# Calculated density and formation energy for crystals that contain arsenic

This entry collects density and formation energy of 11 crystals that contain arsenic, each obtained with PBE in GPAW.

| crystal | structure | density (g/cm³) | formation energy (eV/atom) |
|---|---|---|---|
| CoAgAs4 | P2_1/c | 7.1 | -0.022 |
| Mn3Fe2RuAs3 | Amm2 | 8.1 | -0.169 |
| ScGaAs2 | R3m | 4.2 | -0.550 |
| LiFeAs | P4/nmm | 5.2 | -0.428 |
| Ga2InAs3 | C222 | 5.2 | -0.302 |
| Al2Ga2Sb3As | Fmm2 | 4.6 | -0.221 |
| Ti2AlAs | Imm2 | 4.9 | -0.498 |
| Cd2BiAsS6 | P-31m | 4.5 | -0.208 |
| Nb2GaAsS4 | P-3m1 | 4.8 | -0.768 |
| Ga2InAs3 | C222_1 | 5.2 | -0.306 |
| AlB2AsP2 | P3m1 | 3.3 | -0.150 |

The table gives no sign of a systematic relation between formation energy and density. The formation energies span -0.768 eV/atom (Nb2GaAsS4) to -0.022 eV/atom (CoAgAs4).

Measured volumes are usually slightly smaller than those from PBE, so the calculated densities come out slightly low.